For 10 sheets that contain chlorine, electron affinity, mean nearest-neighbour distance and maximum atomic spin moment were calculated with rev-vdW-DF2, using VASP. The results are collected below.

| crystal | form | electron affinity (eV) | mean nearest-neighbour distance (Å) | max. spin moment of an atom (μB) |
|---|---|---|---|---|
| CdCoCl4 | 2 layers | 6.27 | 2.4789 | 2.5 |
| NiCl2 | 2 layers | 5.75 | 2.3839 | 1.4 |
| CoCl2 | single layer | 6.27 | 2.4150 | 2.5 |
| MnCdCl4 | 2 layers | 4.70 | 2.5585 | 4.4 |
| MoCl3 | 2 layers | 5.07 | 2.4016 | 0.8 |
| MnCl2 | 2 layers | 4.93 | 2.5305 | 4.4 |
| CuCl2 | single layer | 6.62 | 2.2858 | 0.5 |
| Ag2ReCl6 | 2 layers | 5.68 | 2.4137 | 2.3 |
| CrCl3 | 2 layers | 5.04 | 2.3421 | 2.8 |
| TiCrCl6 | 2 layers | 5.33 | 2.3689 | 3.0 |

At 6.62 eV, the electron affinity of CuCl2 is the largest in the table. At 4.70 eV, that of MnCdCl4 is the smallest. For most crystals, the larger the electron affinity, the smaller the maximum atomic spin moment. Compare CdCoCl4 and MoCl3. With 6.27 eV, the electron affinity of CdCoCl4 is larger than the 5.07 eV of MoCl3, yet its maximum atomic spin moment, 2.5 μB, is larger than 0.8 μB. For MoCl3 the electron affinity is 5.07 eV, for CrCl3 it is 5.04 eV, almost the same. The maximum atomic spin moment, by contrast, is 0.8 μB for MoCl3 and 2.8 μB for CrCl3.